Crystals of four elements: onset of strong absorption, refractive index at 193 nm and refractive index at 589 nm from calculation

This table reports the onset of strong absorption, refractive index at 193 nm and refractive index at 589 nm of 8 crystals of four elements, calculated with r2SCAN (shifted to the G0W0@r2SCAN gap) using VASP. Unlike the other columns, the mean atomic mass comes from the formula alone, not from the calculations.

```
crystal             onset of absorption above 10 per μm (eV)  mean atomic mass (u)  refractive index at 193 nm  refractive index at 589 nm
SrCaSn2O6 (P4/mmm)                                       5.8                 46.11                       2.140                       1.855
LaScAl2O6 (P-3m1)                                        5.9                 33.38                       2.482                       1.900
Ba2ZrHfO6 (P4/mmm)                                       5.9                 64.04                       2.674                       2.033
Ca2ZrTiO6 (P4/mmm)                                       5.0                 31.52                       2.091                       2.079
Sr2ZrTiO6 (P4/mmm)                                       4.9                 41.03                       1.944                       2.097
Ba2ZrTiO6 (P4/mmm)                                       4.5                 50.97                       2.081                       2.196
ZrTiPb2O6 (P4/mmm)                                       4.2                 64.95                       2.405                       2.544
AlGa4In3P8 (Pm)                                          3.3                 56.13                       2.117                       3.163
```

Going down the group of the exchanged element, the onset of strong absorption drops with every step (Ca2ZrTiO6 5.0 eV, Sr2ZrTiO6 4.9 eV, Ba2ZrTiO6 4.5 eV). Moving to entries with a higher refractive index at 589 nm, one usually finds that the onset of strong absorption is lower. Compared with SrCaSn2O6, Ba2ZrHfO6 has a higher refractive index at 589 nm (2.033 vs. 1.855) and still a higher onset of strong absorption (5.9 eV vs. 5.8 eV), contrary to the trend.